**A table of surface energy, work function and density of states near the Fermi level for films with (001) faces**

For 10 films with (001) faces, we calculated the surface energy, work function and density of states near the Fermi level using LDA as implemented in SIESTA 5.4.2, and the results are collected here.

| crystal | crystal structure | film | surface energy (J/m²) | work function (eV) | DOS within 0.2 eV of the Fermi level (states/eV per atom) |
|---|---|---|---|---|---|
| Al2Ni(001) | Immm | 16.0 Å | 1.827 | 4.082 | 0.454 |
| Al5Co2(001) | C2/m | 17.8 Å | 1.783 | 4.039 | 0.483 |
| PtMo(001) | Pmma | 4.9 Å | 2.720 | 5.272 | 0.808 |
| Ti2N(001) | I4_1/amd | 11.0 Å | 2.427 | 3.404 | 0.606 |
| W2Mo(001) | Fmmm | 6.7 Å | 3.885 | 4.879 | 0.894 |
| VO2(001) | P4_2/mnm | 5.6 Å | 1.671 | 4.789 | 0.644 |
| TaC(001) | rock salt | 4.5 Å | 2.255 | 3.480 | 0.329 |
| MoB(001) | Cmcm | 6.1 Å | 4.090 | 4.439 | 0.663 |
| LiZn(001) | Fd-3m | 4.5 Å | 1.293 | 2.843 | 0.386 |
| Ru(001) | fcc | 7.5 Å | 3.681 | 5.034 | 1.385 |

MoB(001) shows the highest surface energy in the table, at 4.090 J/m², while LiZn(001) shows the lowest, at 1.293 J/m². The density of states near the Fermi level and the surface energy broadly rise together: where the density of states near the Fermi level is higher, the surface energy is mostly higher. VO2(001) and TaC(001) go against this trend: VO2(001) has the higher density of states near the Fermi level of the two (0.644 states/eV per atom against 0.329 states/eV per atom), yet its surface energy is lower (1.671 J/m² against 2.255 J/m²). The mean surface energy comes to 3.565 J/m² across the 3 crystals that contain molybdenum, and to 2.134 J/m² across the others.